# Numerical results for films with (001) faces that contain nickel: density of states near the Fermi level and net spin moment per atom

For 9 films with (001) faces that contain nickel, the density of states near the Fermi level and net spin moment per atom were calculated with PBEsol, using FLEUR, and are listed below. The structures used here come from a prior relaxation with PBE.

| crystal | crystal structure | film | DOS within 0.2 eV of the Fermi level (states/eV per atom) | net moment per atom (μB) |
|---|---|---|---|---|
| NiRh2(001) | – | 12 Å, Ni at the surface | 1.673 | 0.34 |
| ZnNiO2(001) | – | 8 Å, Zn at the surface | 0.182 | 0.46 |
| MgNiO2(001) | – | 8 Å, Mg at the surface | 0.182 | 0.46 |
| FeNiCu3(001) | – | 11 Å, Fe at the surface | 0.743 | 0.69 |
| Ni(001) | fcc | 5.3 Å | 1.690 | 0.72 |
| NiO(001) | – | 8 Å, Ni at the surface | 0.718 | 0.83 |
| Fe2Ni2Pt(001) | – | 13 Å, Pt at the surface | 0.951 | 1.48 |
| Fe2Ni3(001) | – | 13 Å, Ni at the surface | 0.983 | 1.50 |
| Fe2Ni(001) | I4/mmm | 22.2 Å | 0.892 | 1.95 |

Ordering the crystals by density of states near the Fermi level gives no recognisable order in the net spin moment per atom.